The values of surface energy and mean nearest-neighbour distance shown here for 14 films with (10-10) faces were obtained from calculations with PBE, run in the unnamed plane-wave code.

| crystal | crystal structure | film | surface energy (J/m²) | mean nearest-neighbour distance (Å) |
|---|---|---|---|---|
| CaAg4Bi2(10-10) | R-3m | 4.2 Å | 0.59 | 2.8755 |
| CaLiAs(10-10) | P-62m | 12.4 Å | 0.90 | 2.7800 |
| NbReSi(10-10) | P-62m | 17.9 Å | 2.55 | 2.5277 |
| TiNbAl2Ru4(10-10) | R-3m | 5.0 Å | 2.68 | 2.5004 |
| Ni3W2Si(10-10) | P6_3/mmc | 12.3 Å | 2.86 | 2.4333 |
| Ni(10-10) | hcp | 4.3 Å | 1.97 | 2.4232 |
| GaP(10-10) | wurtzite | 13.5 Å | 0.64 | 2.3485 |
| ZnS(10-10) | P6_3mc | 16.7 Å | 0.51 | 2.3061 |
| HfN(10-10) | NiAs type | 5.5 Å | 1.91 | 2.1843 |
| NbC(10-10) | NiAs type | 8.1 Å | 2.48 | 2.1841 |
| TiTaN2(10-10) | P-3m1 | 10.2 Å | 1.83 | 2.1252 |
| Sc2VN3(10-10) | P-3m1 | 13.3 Å | 2.29 | 2.0822 |
| ReB2(10-10) | P6_3/mmc | 5.0 Å | 3.05 | 1.8666 |
| CoF3(10-10) | R-3c | 4.4 Å | 0.12 | 1.8610 |

- In mean nearest-neighbour distance, the table spans from CoF3(10-10), at 1.8610 Å, up to CaAg4Bi2(10-10), at 2.8755 Å.
- In this table, mean nearest-neighbour distance and surface energy show no clear relation to each other.
- Although the mean nearest-neighbour distance of ReB2(10-10) (1.8666 Å) is close to that of CoF3(10-10) (1.8610 Å), the two differ noticeably in surface energy, with 3.05 J/m² against 0.12 J/m².